Calculated formation energy, mean nearest-neighbour distance and density of crystals that contain nitrogen

Included here are 11 crystals that contain nitrogen, each with its formation energy, mean nearest-neighbour distance and density. The calculations were carried out in CP2K 2026.2 at the rev-vdW-DF2 level.

```
crystal         structure  formation energy (eV/atom)  mean nearest-neighbour distance (Å)  density (g/cm³)
ScN             NiAs type                       -1.87                                 2.27              4.2
TaNb2N3             P-6m2                       -1.44                                 2.22             10.5
Zr2TiN3             P-3m1                       -1.99                                 2.22              6.7
Sc6Al3GaIn2N12        P-1                       -1.35                                 2.17              5.2
ZrTi2N3              Immm                       -1.94                                 2.14              6.0
Ti2NbN3              Pmmn                       -1.75                                 2.12              6.4
AlIn4N5               R3m                       -0.26                                 2.10              6.1
TaNF                 P3m1                       -1.59                                 2.08              8.9
ZrSiGe4N8            C2/m                       -0.38                                 1.94              5.8
B2SbN               P-6m2                        1.57                                 1.94              4.2
B2SbN                Imm2                        0.62                                 1.64              4.3
```

Of the crystals listed, B2SbN (Imm2) has the smallest mean nearest-neighbour distance (1.64 Å) and ScN the largest (2.27 Å). As a rule, though not without exception, a higher formation energy is accompanied by a smaller mean nearest-neighbour distance in this set. The trend does not hold for TaNb2N3 and ZrTi2N3. Although TaNb2N3 has the higher formation energy of the two (-1.44 eV/atom versus -1.94 eV/atom), its mean nearest-neighbour distance of 2.22 Å is larger than that of ZrTi2N3 (2.14 Å).